# Crystals of space group P-3m1 compared by Poisson's ratio and bulk modulus

The table lists the Poisson's ratio and bulk modulus of 11 crystals of space group P-3m1, calculated with MACE-MPA-0 in MACE.

| crystal | Poisson's ratio | bulk modulus (GPa) |
|---|---|---|
| WMoN2 | 0.29 | 450.67 |
| TiMo3N4 | 0.30 | 394.98 |
| HfNbC2 | 0.30 | 240.68 |
| Ta3Nb3As4C2 | 0.37 | 175.93 |
| AlGa4In3O12 | 0.32 | 164.67 |
| Co2NiCu3 | 0.32 | 156.38 |
| Sc2GaInO6 | 0.37 | 147.79 |
| Ti3Be2Ga | 0.35 | 135.58 |
| ScInCu2O4 | 0.37 | 123.15 |
| Y2PTe2O | 0.31 | 74.87 |
| Sc3Sb2S | 0.25 | 67.41 |

The highest bulk modulus in the table is that of WMoN2, 450.67 GPa, and the lowest is that of Sc3Sb2S, 67.41 GPa. No clear relation between the bulk modulus and the Poisson's ratio can be seen in this table. Separating the 3 crystals that contain scandium from the others gives mean bulk moduli of 112.78 GPa and 224.22 GPa, respectively.